## Results for crystals that contain nickel: net spin moment per atom and volume per atom

Values of net spin moment per atom and volume per atom were calculated for 8 crystals that contain nickel using PBEsol in VASP 6.6.1 and are tabulated here.

\begin{tabular}{lrr}
\hline
crystal & net moment per atom (μB) & volume per atom (Å³) \\
\hline
Mn2Ni9Pt (P4/mmm) & 0.986 & 11.1 \\
MgNi2O4 (I4\_1/a) & 0.286 & 9.8 \\
FeNi2Pt (P4/mmm) & 1.169 & 11.9 \\
Co3NiB2 (Fmm2) & 0.363 & 8.4 \\
CoNi3O4 (P2/m) & 0.125 & 8.8 \\
Fe3Ni5 (Amm2) & 1.325 & 10.7 \\
Mn2NiPd (I4/mmm) & 2.180 & 13.2 \\
Co2NiCu2 (Immm) & 0.678 & 10.7 \\
\hline
\end{tabular}

Mn2NiPd shows the largest volume per atom in the table (13.2 Å³). The smallest volume per atom belongs to Co3NiB2 (8.4 Å³). Ranked by volume per atom, the crystals largely follow the same ranking in net spin moment per atom, but the match is not exact. One exception is Mn2Ni9Pt compared with Fe3Ni5. Its volume per atom of 11.1 Å³ exceeds the 10.7 Å³ of Fe3Ni5, while its net spin moment per atom of 0.986 μB is smaller than the 1.325 μB of Fe3Ni5. Crystals that contain cobalt, 3 in total, average 9.3 Å³ in volume per atom, compared with 11.3 Å³ for the remaining ones.